The following table collects minimum optical phonon frequency, density and minimum direct gap for 10 crystals of two elements. These are calculated values, obtained with rVV10 using Quantum ESPRESSO.

<table>
<tr><th>crystal</th><th>structure</th><th>min. optical phonon at Γ (cm⁻¹)</th><th>density (g/cm³)</th><th>minimum direct gap (eV)</th></tr>
<tr><td>BN</td><td>P-6m2</td><td>51</td><td>2.272</td><td>4.427</td></tr>
<tr><td>AlN</td><td>P-6m2</td><td>−121</td><td>2.631</td><td>2.000</td></tr>
<tr><td>PbO</td><td>P4/nmm</td><td>82</td><td>9.009</td><td>1.975</td></tr>
<tr><td>PbBr2</td><td>R-3m</td><td>70</td><td>5.735</td><td>2.251</td></tr>
<tr><td>AlS</td><td>P6_3/mmc</td><td>29</td><td>2.198</td><td>2.397</td></tr>
<tr><td>ZrS3</td><td>P2_1/m</td><td>79</td><td>3.637</td><td>1.256</td></tr>
<tr><td>PtO2</td><td>CdI2 type</td><td>488</td><td>10.605</td><td>1.784</td></tr>
<tr><td>CS2</td><td>rutile</td><td>60</td><td>1.653</td><td>2.630</td></tr>
<tr><td>Se2C</td><td>rutile</td><td>29</td><td>3.255</td><td>1.976</td></tr>
<tr><td>WS2</td><td>R3m</td><td>281</td><td>7.407</td><td>1.769</td></tr>
</table>

Of all the crystals listed, PtO2 has the highest density, at 10.605 g/cm³. The lowest density belongs to CS2, at 1.653 g/cm³. If we compare the density with the minimum optical phonon frequency, we see a general tendency for a higher density to come with a higher minimum optical phonon frequency. An exception is AlN. Its density (2.631 g/cm³) is higher than that of CS2 (1.653 g/cm³), while its minimum optical phonon frequency (−121 cm⁻¹) is lower than that of CS2 (60 cm⁻¹). A negative entry in this phonon table should be read as an imaginary frequency. Where such a frequency appears, the structure is not stable in the form shown.